# Worked example: density of states near the Fermi level and maximum atomic spin moment of point defects in crystals that contain iron

The table below lists the calculated density of states near the Fermi level and maximum atomic spin moment of 11 point defects in crystals that contain iron, obtained with AM05 in VASP. All geometries come from an earlier relaxation with PBEsol.

```
crystal    crystal structure                                           defect  DOS within 0.4 eV of the Fermi level (states/eV per atom)  max. spin moment of an atom (μB)
TiVFe2                P4/mmm  12.5% Sc, +1% biaxial strain in the (001) plane                                                       0.92                               0.5
Fe3Ge               P6_3/mmc                       Ni-doped, cell of 24 atoms                                                       0.89                               2.1
Fe                       bcc                       Sb-doped, cell of 32 atoms                                                       0.93                               2.2
Al3Fe5                 Im-3m                       Pb-doped, cell of 32 atoms                                                       1.07                               2.3
Fe3Ag             Cu3Au type              Fe-on-Ag antisite, cell of 32 atoms                                                       1.02                               2.6
Fe5Co3                 Im-3m                       Ni-doped, cell of 32 atoms                                                       0.75                               2.6
Fe3Ni                  Fm-3m                       Ag-doped, cell of 32 atoms                                                       1.08                               2.7
Fe8Co3Ni               Pm-3m                       In-doped, cell of 24 atoms                                                       0.89                               2.7
FeNi3             Cu3Au type                       Pb-doped, cell of 32 atoms                                                       0.98                               2.9
Fe4Ni7Pt5              P-4m2                                           20% Ag                                                       0.97                               3.0
FeRu2Sn              Heusler              Fe-on-Sn antisite, cell of 32 atoms                                                       0.87                               3.0
```

No clear connection between maximum atomic spin moment and density of states near the Fermi level can be read from these values. The density of states near the Fermi level ranges from 0.75 states/eV per atom for Ni-doped Fe5Co3 up to 1.08 states/eV per atom for Ag-doped Fe3Ni.